**Table of work function and surface energy for films with (001) faces**

For 9 films with (001) faces, the work function and surface energy were calculated with r2SCAN, using GPAW, and the results are collected in the following table.

| crystal | crystal structure | film | work function (eV) | surface energy (J/m²) |
|---|---|---|---|---|
| In(001) | bcc | 9.3 Å | 4.016 | 0.404 |
| Sn(001) | I4_1/amd | 11.1 Å | 4.198 | 0.497 |
| VC(001) | rock salt | 22.6 Å | 4.244 | 1.275 |
| RuAs(001) | Pnma | 12.7 Å | 4.998 | 1.543 |
| TiC(001) | rock salt | 12.9 Å | 4.555 | 1.771 |
| Cu6Ag(001) | C2/m | 17.2 Å | 4.333 | 1.904 |
| FeSi(001) | P2_13 | 8.8 Å | 4.387 | 1.929 |
| Zr2Cu(001) | I4/mmm | 22.1 Å | 3.797 | 2.295 |
| Nb2W(001) | I4/mmm | 19.4 Å | 3.882 | 2.590 |

Of the crystals listed, RuAs(001) has the largest work function, 4.998 eV, and Zr2Cu(001) the smallest, 3.797 eV. Knowing the surface energy of a crystal in this table does not allow a reliable estimate of its work function.